### Crystals of space group P4mm: elastic constant C33 and elastic constant C44

This table gives calculated elastic constant C33 and elastic constant C44 for 10 crystals of space group P4mm. The method is PBEsol, and the calculations were done in VASP 6.6.1.

```
crystal     C33 (GPa)  C44 (GPa)
Na2Zn2SiSe      64.22       7.58
Mg2ZnCdO4      202.49      76.43
TiTaAlRu       159.59      80.15
Ba2ZrTiO6      222.77      92.36
NiCu2Ag        170.97      93.60
TaNbW2         384.76      97.04
Ba2HfTiO6      241.53      99.63
Ti2TaWN2       288.79      99.92
TaAl3Ru2       265.16     123.55
Al4CoRh2Ru     361.06     126.66
```

In most pairs of crystals, the one with the higher elastic constant C44 also has the higher elastic constant C33. Not every crystal fits. TaAl3Ru2 has the higher elastic constant C44 (123.55 GPa, against 97.04 GPa for TaNbW2) but the lower elastic constant C33 (265.16 GPa, against 384.76 GPa). The elastic constant C44 ranges from 7.58 GPa for Na2Zn2SiSe to 126.66 GPa for Al4CoRh2Ru.